A table of Poisson's ratio, maximum zone-centre phonon frequency without LO shift and refractive index for crystals of two elements

For 7 crystals of two elements we calculated the Poisson's ratio, maximum zone-centre phonon frequency without LO shift and refractive index with PBEsol, using VASP 6.6.1, and the results are collected in the table below.

\begin{tabular}{lrrrr}
\hline
crystal & structure & Poisson's ratio & max. phonon at Γ, no LO shift (cm⁻¹) & long-wavelength refractive index \\
\hline
SrBr2 & fluorite & 0.3401 & 112.8 & 1.852 \\
CsBr & rock salt & 0.3034 & 72.5 & 1.628 \\
Rb2O & antifluorite & 0.3362 & 175.5 & 1.892 \\
SiO2 & I-42d & 0.0428 & 1110.3 & 1.490 \\
BeSe & NiAs type & 0.3535 & 516.1 & 3.447 \\
NaI & rock salt & 0.2736 & 120.5 & 1.867 \\
ZnO & rock salt & 0.3353 & 235.9 & 2.327 \\
\hline
\end{tabular}

The refractive index tends to follow the Poisson's ratio, being higher for most crystals whose Poisson's ratio is higher. SrBr2 and ZnO go against this tendency: with a Poisson's ratio of 0.3401, SrBr2 exceeds ZnO (0.3353) in this respect, yet its refractive index, 1.852, is lower than that of ZnO, 2.327. At one end of the range sits BeSe, whose Poisson's ratio is 0.3535, and at the other end sits SiO2, with 0.0428.